**Density and mean nearest-neighbour distance of crystals that contain boron**

The density and mean nearest-neighbour distance in this table come from PBEsol+D3 calculations in GPAW 26.7.0 and cover 11 crystals that contain boron. Mean atomic masses are not from the calculations but from the formulas.

```
crystal	structure	density (g/cm³)	mean atomic mass (u)	mean nearest-neighbour distance (Å)
GaBP2	P3m1	3.782	36	2.0743
BN	zinc blende	3.541	12	1.5577
GaB3N4	P-43m	4.558	20	1.6511
B2PN	P-4m2	3.239	17	1.7226
AlB2SbP2	P3m1	3.928	39	2.1106
GaBPN	P-6m2	3.539	31	1.8607
GaBP2	Cm	3.851	36	2.0625
AlB3Sb4	Amm2	5.599	68	2.3124
Ga2BP3	Cmc2_1	3.998	41	2.0960
GaB5P6	P31m	3.374	26	1.9903
BP	wurtzite	3.030	21	1.9469
```

Sorting by mean atomic mass puts the crystals roughly, but not exactly, in order of rising mean nearest-neighbour distance. GaB3N4 does not fit the trend. Compared with B2PN, its mean atomic mass is higher (20 u against 17 u), while its mean nearest-neighbour distance is smaller (1.6511 Å against 1.7226 Å). Mean nearest-neighbour distance ranges from 1.5577 Å for BN up to 2.3124 Å for AlB3Sb4.